This table gives the lattice parameters a of 8 crystals of space group I4/mmm. The values come from PBE+D4 calculations run in the unnamed code. The mean atomic mass was taken from the formula, not from the calculations.

| crystal | mean atomic mass (u) | a (Å) |
|---|---|---|
| SrO2 | 39.9 | 3.54 |
| BaAl4 | 49.1 | 4.51 |
| TiH2 | 16.6 | 3.17 |
| LaC2 | 54.3 | 3.91 |
| SnF4 | 38.9 | 4.14 |
| Sr2Sb | 99.0 | 4.99 |
| Ca2ZnN2 | 34.7 | 3.56 |
| BaO2 | 56.4 | 3.81 |

Crystals with a larger lattice parameter a mostly have a higher mean atomic mass as well. This is a tendency, and exceptions occur. BaAl4 and BaO2 go against this tendency. BaAl4 has the larger lattice parameter a of the two (4.51 Å against 3.81 Å). Yet its mean atomic mass is lower (49.1 u against 56.4 u).